## Computed minimum direct gap and volume per atom across crystals of four elements

The table below lists the minimum direct gap and volume per atom of 10 crystals of four elements, all calculated with PBEsol in GPAW.

| crystal | structure | minimum direct gap (eV) | volume per atom (Å³) |
|---|---|---|---|
| MgPb2SeS2 | P-3m1 | 0.653 | 23.721 |
| Na3AlSeC | Ima2 | 0.938 | 19.948 |
| YScInN3 | Imm2 | 1.470 | 12.653 |
| K2LiInCl6 | P4/mmm | 1.655 | 26.396 |
| BaTi2PbO6 | Pmm2 | 2.112 | 12.643 |
| Sr2PtTeO6 | C2/m | 2.149 | 15.829 |
| HfAl2PbO6 | R32 | 3.012 | 10.437 |
| Sr2ScNbO6 | I4/m | 3.090 | 12.893 |
| K3NaSe2O6 | P-3 | 4.607 | 17.072 |
| CsRbCa2Cl6 | P4/mmm | 5.382 | 30.419 |

In this table, the volume per atom and the minimum direct gap show no clear relation to each other. The largest volume per atom belongs to CsRbCa2Cl6 and the smallest volume per atom to HfAl2PbO6, with 30.419 Å³ and 10.437 Å³ respectively.